## Outward shift of the neighbours and maximum shift of a host atom of oxygen vacancies

Calculations with MACE-MPA-0 in MACE were carried out for 11 oxygen vacancies, and the resulting outward shift of the neighbours and maximum shift of a host atom are collected in the table.

```
crystal,crystal structure,defect,mean outward shift of neighbours (Å),max. shift of a host atom (Å)
KNbO3,Amm2,"O vacancy (site 2 of 2), −1% biaxial strain in the (100) plane, cell of 29 atoms",0.1,0.13
TaNb2VO8,Cmm2,"O vacancy (site 2 of 4), cell of 23 atoms",-0.1,0.18
Hf3TiO8,P-43m,"O vacancy (3-fold site), cell of 23 atoms",0.1,0.20
Na2IrO3,C2/m,"O vacancy (site 2 of 2), cell of 35 atoms",0.0,0.20
NbVO4,Pmma,"O vacancy (next to 1 Nb and 2 V), cell of 23 atoms",0.1,0.31
GaAgO2,R-3m,"O vacancy, cell of 27 atoms",0.0,0.35
Ti2VGeO8,Cmm2,"O vacancy (site 3 of 4), cell of 23 atoms",0.2,0.41
Mg3Zn4CdO8,Pm,"O vacancy (site 4 of 6), cell of 31 atoms",-0.2,0.45
CsNbWO6,Imma,"O vacancy (next to 2 Nb), cell of 35 atoms",0.3,0.46
BeTeO4,I-4,"O vacancy, cell of 29 atoms",0.2,0.55
MnH2O2,–,"O vacancy, sheet, cell of 34 atoms",-1.0,1.05
```

The values of maximum shift of a host atom show no clear dependence on outward shift of the neighbours here. Of all entries, the O vacancy in CsNbWO6 has the largest outward shift of the neighbours, at 0.3 Å, while the O vacancy in MnH2O2 has the smallest outward shift of the neighbours, at -1.0 Å.